Below are 9 crystals of two elements. The Drude plasma energy, mean nearest-neighbour distance and product of resistivity and mean free path in the table come from PBE calculations run in VASP.

```
crystal,structure,Drude plasma energy (eV),mean nearest-neighbour distance (Å),resistivity × mean free path (×10⁻¹⁶ Ω m²)
CuIr,WC type,5.879,2.67,6.76
KNa3,Fm-3m,4.428,3.87,19.96
Ni2Pt,Immm,6.157,2.58,5.37
Fe3Ni,Cu3Au type,5.953,2.54,6.29
NiBi,NiAs type,6.252,2.69,9.04
NbIr,P4/mmm,7.688,2.81,5.91
Zr3V,Fm-3m,4.929,3.01,8.37
BePd,CsCl type,7.051,2.45,7.87
ZrHf,P-3m1,3.820,3.14,14.98
```

There is a tendency for the product of resistivity and mean free path to be larger where the mean nearest-neighbour distance is larger. NbIr has a larger mean nearest-neighbour distance than BePd (2.81 Å vs. 2.45 Å), yet the product of resistivity and mean free path of NbIr is smaller: 5.91 ×10⁻¹⁶ Ω m² vs. 7.87 ×10⁻¹⁶ Ω m². BePd sits at the low end with a mean nearest-neighbour distance of 2.45 Å, and KNa3 at the high end with 3.87 Å.